**Elastic constant C13 and minimum optical phonon frequency for a set of crystals of space group P-4m2**

Each row gives the calculated elastic constant C13 and minimum optical phonon frequency of one of 16 crystals of space group P-4m2 (PBE, VASP).

```
crystal    C13 (GPa)  min. optical phonon at Γ (cm⁻¹)
B2PN           108.3                              412
NbSiC2         141.2                              195
MgZnO2         107.7                              181
YGaN2          106.7                              160
Cu2SeO          85.4                              125
Ge3C            54.8                               96
Na2LiInP2       19.1                               85
Zn2SeS          50.8                               79
Al2GaInP4       55.2                               71
Ge3Sn           34.3                               64
GaInAs2         39.3                               60
Al4Sb3As        38.6                               59
InAlSb2         31.9                               51
In2SbP          34.9                               49
Al3Sb2As        39.5                               48
CdPbAs2         35.0                               37
```

The minimum optical phonon frequency mostly rises with the elastic constant C13: a higher elastic constant C13 tends to come with a higher minimum optical phonon frequency. Compare Al3Sb2As and Na2LiInP2: the elastic constant C13 is 39.5 GPa against 19.1 GPa, so higher for Al3Sb2As, but the minimum optical phonon frequency of Al3Sb2As, 48 cm⁻¹, is lower than the 85 cm⁻¹ of Na2LiInP2. With elastic constant C13 108.3 GPa for B2PN and 107.7 GPa for MgZnO2, the two are close, yet their minimum optical phonon frequencies differ clearly: 412 cm⁻¹ against 181 cm⁻¹. The minimum optical phonon frequency is highest for B2PN, at 412 cm⁻¹, and lowest for CdPbAs2, at 37 cm⁻¹.